Table of volume per atom, density and formation energy for crystals that contain lanthanum

For 9 crystals that contain lanthanum, the volume per atom, density and formation energy given below were calculated with PET-OMat-S using UPET 0.3.1. The mean atomic mass is not a calculated result but follows directly from the chemical formula.

<table>
<tr><th>crystal</th><th>mean atomic mass (u)</th><th>volume per atom (Å³)</th><th>density (g/cm³)</th><th>formation energy (eV/atom)</th></tr>
<tr><td>La2In8Ir (P4/mmm)</td><td>126.2</td><td>25.785</td><td>8.130</td><td>-0.45</td></tr>
<tr><td>La2Al3Sn (Pmm2)</td><td>79.6</td><td>26.099</td><td>5.063</td><td>-0.56</td></tr>
<tr><td>LaRu2As2 (I4/mmm)</td><td>98.2</td><td>19.282</td><td>8.455</td><td>-0.76</td></tr>
<tr><td>LaCu2Ge2 (I4/mmm)</td><td>82.3</td><td>18.293</td><td>7.467</td><td>-0.57</td></tr>
<tr><td>La2CoNi (R3m)</td><td>98.9</td><td>25.816</td><td>6.359</td><td>-0.19</td></tr>
<tr><td>CaLaNi2S6 (Fm-3m)</td><td>48.9</td><td>18.667</td><td>4.348</td><td>-0.86</td></tr>
<tr><td>LaGaSb2 (C222_1)</td><td>113.0</td><td>28.190</td><td>6.659</td><td>-0.69</td></tr>
<tr><td>La2AlGaNi8 (P-6m2)</td><td>70.3</td><td>14.954</td><td>7.811</td><td>-0.42</td></tr>
<tr><td>LaCeH4 (R-3m)</td><td>47.2</td><td>14.349</td><td>5.460</td><td>-0.59</td></tr>
</table>

- LaGaSb2 shows the largest volume per atom in the table (28.190 Å³), while LaCeH4 shows the smallest volume per atom (14.349 Å³).
- Crystals with a larger volume per atom generally have a higher mean atomic mass as well.
- Take La2Al3Sn and La2In8Ir. The volume per atom of La2Al3Sn is larger, 26.099 Å³ against 25.785 Å³, but its mean atomic mass, 79.6 u, is lower than that of La2In8Ir, 126.2 u.
- A close match in volume per atom between La2In8Ir (25.785 Å³) and La2Al3Sn (26.099 Å³) does not extend to the mean atomic mass, which is 126.2 u and 79.6 u respectively.